### Calculated lattice parameter a, shear modulus, elastic constant C44 and elastic constant C12 for crystals of the CsCl type that contain cobalt

Here we collect 6 crystals of the CsCl type that contain cobalt and list their lattice parameter a, shear modulus, elastic constant C44 and elastic constant C12. All values were calculated with PBEsol, using VASP.

```
crystal   a (Å)  shear modulus (GPa)  C44 (GPa)  C12 (GPa)
ZnCo     2.8335                69.50     143.35        169
MnCo     2.8081               113.70     143.04        168
InCo     3.0758                55.14      91.85        133
NbCo     3.0512                51.54      65.82        182
CoGe     2.8812                32.62      37.15        157
CoSn     3.1044                17.60      24.88        131
```

In most cases, going to a crystal with a higher shear modulus also brings a higher elastic constant C44. The tendency does not hold everywhere. Take MnCo and ZnCo: MnCo has the higher shear modulus, 113.70 GPa against 69.50 GPa, but its elastic constant C44 of 143.04 GPa is lower than the 143.35 GPa of ZnCo. Of all the crystals listed, MnCo has the highest shear modulus (113.70 GPa) and CoSn the lowest (17.60 GPa).